Computed lattice parameter b and lattice parameter a of crystals of space group P-1 that contain fluorine

The table holds calculated lattice parameter b and lattice parameter a. It covers 9 crystals of space group P-1 that contain fluorine. The method is PBE, and the program is VASP.

```
crystal	b (Å)	a (Å)
CsTlAs2F12	5.266	5.259
AgGeF6	5.364	5.099
Li2BiPF12	5.409	5.216
Li2BiAsF12	5.495	5.279
AgSnF6	5.551	5.397
ZnHgPt2F12	5.585	5.146
ZnCdPt2F12	5.598	5.188
HfNF	5.612	5.574
CaZnPt2F12	5.627	5.252
```

The lattice parameters b and the lattice parameters a in this table are not clearly related. The lattice parameter a ranges from 5.099 Å for AgGeF6 to 5.574 Å for HfNF.